In this example, 8 crystals with the wurtzite structure are compared. Their lattice parameter a, electronic permittivity and band gap were calculated with r2SCAN+D3(BJ)-ATM, using the unnamed plane-wave code. It should be kept in mind that the mean atomic mass follows from the formula and is not a result of the calculations.

```
crystal  mean atomic mass (u)  a (Å)  electronic relative permittivity  band gap (eV)
MgTe                     76.0   4.55                             4.960           3.23
BN                       12.4   2.54                             4.457           5.74
AlN                      20.5   3.10                             4.190           4.94
AlP                      29.0   3.85                             7.373           2.29
ZnS                      48.7   3.79                             5.384           2.83
GaN                      41.9   3.18                             5.396           2.39
CdS                      72.2   4.15                             5.394           1.66
GaP                      50.3   3.83                             9.147           1.77
```

A higher electronic permittivity mostly goes with a smaller band gap in this table, but not in every case. An exception to this tendency is formed by AlP and CdS. The electronic permittivity of AlP is higher (7.373 against 5.394), yet its band gap (2.29 eV) is larger than that of CdS (1.66 eV).

For GaP, the electronic permittivity is highest in the table, at 9.147. For AlN, it is lowest, at 4.190. When the mean electronic permittivity is taken separately, 4.681 is obtained for the 3 crystals that contain nitrogen and 6.452 for the others. A single element is replaced by the next one down its group in the series BN 4.457, AlN 4.190, GaN 5.396. Here the electronic permittivity does not change in one direction throughout.